Here we turn to 6 tellurium-doped crystals. Their change in volume per atom, maximum gap near the Fermi level and substitution energy, as calculated with PBE in GPAW 26.7.0, are listed in the table that follows.

```
crystal   crystal structure                                                             defect  change in volume (%)  max. gap near the Fermi level (eV)  substitution energy (eV)
CuI                wurtzite                                         Te-doped, cell of 36 atoms                -0.336                               1.099                     0.500
RbI               CsCl type                                         Te-doped, cell of 32 atoms                -0.016                               2.707                     2.558
NbCu3Se4              P-43m                                         Te-doped, cell of 32 atoms                 0.914                               1.295                     0.470
Li3BrCl2               P3m1                                         Te-doped, cell of 48 atoms                 1.058                               3.068                     3.253
LiBr                 I4/mmm  Te-doped, +2% biaxial strain in the (001) plane, cell of 32 atoms                 1.059                               3.560                     3.246
BP                 wurtzite                                         Te-doped, cell of 36 atoms                 2.547                               1.087                     3.720
```

The table suggests that the change in volume per atom generally follows the substitution energy: crystals whose substitution energy is higher mostly have a change in volume per atom that is larger too. Te-doped CuI is one case that doesn't fit. Its substitution energy of 0.500 eV is higher than the 0.470 eV of Te-doped NbCu3Se4. Its change in volume per atom of -0.336 % is smaller than the 0.914 % of Te-doped NbCu3Se4. In the table, Te-doped BP has the largest change in volume per atom and Te-doped CuI the smallest, with values of 2.547 % and -0.336 % respectively.

The defects considered here are neutral, and their energies refer to atoms exchanged with the pure elements.